Computed maximum shift of a host atom and gap between filled and empty levels for a set of point defects in crystals that contain germanium

The following table gives the maximum shift of a host atom and gap between filled and empty levels of 9 point defects in crystals that contain germanium, as calculated in the unnamed code with PBEsol.

| crystal | crystal structure | defect | max. shift of a host atom (Å) | gap between filled and empty levels (eV) |
|---|---|---|---|---|
| SiGeO4 | Cmmm | Ge-on-Si antisite, cell of 24 atoms | 0.082 | 2.95 |
| Ge3N4 | Fd-3m | N vacancy, cell of 27 atoms | 0.144 | 0.00 |
| GeSnO4 | P2/c | Sn vacancy, cell of 23 atoms | 0.217 | 0.00 |
| Si3Ge3N8 | P-6 | Ge vacancy, cell of 41 atoms | 0.224 | 0.06 |
| Ge2SiN4 | Pm | N vacancy (site 2 of 8), cell of 41 atoms | 0.226 | 0.41 |
| SiGe3Sn2N8 | Cm | N vacancy (site 3 of 6), cell of 27 atoms | 0.233 | 0.00 |
| SiGe | Cm | Ge vacancy (site 3 of 3), cell of 31 atoms | 0.490 | 0.00 |
| ZrHfGe2O8 | I-4 | O interstitial, cell of 25 atoms | 0.926 | 3.93 |
| GeSe2 | Fdd2 | Se vacancy (site 2 of 3), cell of 35 atoms | 1.044 | 1.18 |

The mean gap between filled and empty levels is 2.29 eV for the 3 crystals that contain oxygen, and 0.27 eV for all the others. Knowing the gap between filled and empty levels of a crystal in this table says little about its maximum shift of a host atom.